The following table gives calculated volumes per atom for 13 crystals that contain tantalum. The calculations used PBE and were carried out in VASP. The mean atomic mass in the table is not a calculated result. It follows directly from the formula.

| crystal | structure | mean atomic mass (u) | volume per atom (Å³) |
|---|---|---|---|
| Ta4In | I4/mmm | 167.7 | 18.89 |
| TiTa7 | Fm-3m | 164.3 | 18.59 |
| TaW2N4 | Cmmm | 86.4 | 11.03 |
| Ta4Ga | Im-3m | 158.7 | 20.77 |
| Ta2H | C222 | 121.0 | 13.07 |
| TaAl5B | P4/mmm | 46.7 | 16.26 |
| ZrTa2N4 | P2/m | 72.7 | 12.35 |
| TaAu3P | Pm-3m | 160.6 | 19.79 |
| Ta3Se | R-3c | 155.5 | 19.49 |
| TaAuMo | P4/mmm | 158.0 | 22.76 |
| TaH | R-3m | 91.0 | 10.14 |
| Ta2Ag | antifluorite | 156.6 | 20.64 |
| Ta5Si | P4/mmm | 155.5 | 17.44 |

The table shows a positive tendency between mean atomic mass and volume per atom. A higher mean atomic mass mostly comes with a larger volume per atom. A counterexample: Ta4In (mean atomic mass 167.7 u, volume per atom 18.89 Å³) and TaAuMo (mean atomic mass 158.0 u, volume per atom 22.76 Å³). The mean atomic mass of Ta4In is higher, yet its volume per atom is smaller. TaAuMo and Ta5Si have nearly the same mean atomic mass (158.0 u and 155.5 u), but clearly different volume per atom: 22.76 Å³ against 17.44 Å³.